I ran HSE06@PBE calculations in GPAW 26.7.0 for 10 films that contain aluminium. The table gives their band gap and electron affinity. I took structures that had already been relaxed with PBEsol.

```
crystal           crystal structure                     film  band gap (eV)  electron affinity (eV)
AlGa4As4P(010)                   Cm                    6.0 Å            0.9                     4.7
Al7Sb2As5(110)                    –  14 Å, Sb at the surface            0.9                     4.2
AlGaInSb3(100)                 Imm2                    8.9 Å            1.2                     3.7
AlGa4InAs6(010)                  Cm                   18.2 Å            1.4                     3.9
InAlN2(11-20)                   R3m                    4.9 Å            1.6                     4.2
Al4GaAs5(100)                  Imm2                    8.0 Å            1.8                     3.9
Al2AsP(11-20)                   R3m                    7.9 Å            1.9                     4.1
AlGaInAs3(11-20)               P3m1                    4.1 Å            2.3                     3.4
GaAlAs2(11-20)                 P3m1                    4.0 Å            2.6                     3.4
AlN(11-20)                 wurtzite                    4.7 Å            3.3                     3.0
```

Band gap and electron affinity mostly move in opposite directions. Where the band gap is larger, the electron affinity is usually smaller. Al2AsP(11-20) and AlGaInSb3(100) go against this. Al2AsP(11-20) has the larger band gap, 1.9 eV against 1.2 eV. Yet its electron affinity is larger, 4.1 eV against 3.7 eV.